**Crystals that contain yttrium: formation energies**

Using VASP 6.6.1 with PBE+U, we calculated the formation energies of 9 crystals that contain yttrium. Here are the numbers. The mean atomic mass column is derived from the formula alone and is not part of the computed results.

| crystal | structure | formation energy (eV/atom) | mean atomic mass (u) |
|---|---|---|---|
| EuY2Se4 | Pnma | −2.23 | 92.2 |
| Eu2Y3GaCo5 | Cmcm | −0.14 | 85.0 |
| Lu3YV4O16 | C222 | −3.21 | 44.7 |
| PrYCr2O6 | Imm2 | −3.14 | 43.0 |
| Y2Mn3Sb3O14 | C2/m | −2.48 | 42.4 |
| Y2FeCoO6 | P2_1/c | −2.77 | 38.9 |
| YCrSeO6 | P-31c | −2.32 | 35.1 |
| CaYVO4 | Cmcm | −3.17 | 34.8 |
| NaYMn3O8 | P3m1 | −2.19 | 31.1 |

The formation energy is highest for Eu2Y3GaCo5 (−0.14 eV/atom) and lowest for Lu3YV4O16 (−3.21 eV/atom). We see no clear link between the formation energy and the mean atomic mass for these crystals. For EuY2Se4 the formation energy is −2.23 eV/atom and for NaYMn3O8 it is −2.19 eV/atom, which is nearly the same. The mean atomic masses differ clearly, though, at 92.2 u and 31.1 u.